**Results for crystals of space group Fmmm that contain rhodium: net spin moment per atom, volume per atom, formation energy and lattice parameter b**

The net spin moment per atom, volume per atom, formation energy and lattice parameter b in this table rest on calculations with PBE+U in VASP 6.6.1 and cover 13 crystals of space group Fmmm that contain rhodium.

| crystal | net moment per atom (μB) | volume per atom (Å³) | formation energy (eV/atom) | b (Å) |
|---|---|---|---|---|
| Ba2CrRhO5 | 0.10 | 15.5 | -2.173 | 8.306 |
| Eu2Rh5Si4 | 1.29 | 17.9 | -0.865 | 10.030 |
| Gd2Rh4IrB4 | 1.32 | 13.9 | -0.711 | 9.841 |
| Gd2Rh5B4 | 1.33 | 13.8 | -0.696 | 9.822 |
| SrGd2Rh8B6 | 0.84 | 13.8 | -0.638 | 9.823 |
| Eu2Rh5B4 | 1.25 | 14.3 | -0.583 | 10.070 |
| Eu3Rh8B6 | 1.22 | 14.1 | -0.581 | 9.993 |
| SrEu2Rh8B6 | 0.82 | 14.1 | -0.572 | 10.009 |
| Sr3Eu2Rh14B10 | 0.48 | 13.9 | -0.561 | 9.936 |
| Eu3Fe2Rh6B6 | 1.22 | 13.4 | -0.466 | 9.894 |
| GdGa8Cu2Rh2 | 0.00 | 16.2 | -0.393 | 12.359 |
| Gd2Rh5C4 | 1.37 | 13.4 | 0.078 | 10.356 |
| Eu3Rh8C6 | 1.24 | 13.7 | 0.093 | 10.225 |

The table places GdGa8Cu2Rh2 at the top in lattice parameter b with 12.359 Å and Ba2CrRhO5 at the bottom with 8.306 Å. The table shows a tendency for the lattice parameter b to be larger when the formation energy is higher. Against the trend, the lattice parameter b of Eu3Fe2Rh6B6 is smaller than that of Eu2Rh5Si4, 9.894 Å against 10.030 Å, although its formation energy is higher, -0.466 eV/atom against -0.865 eV/atom.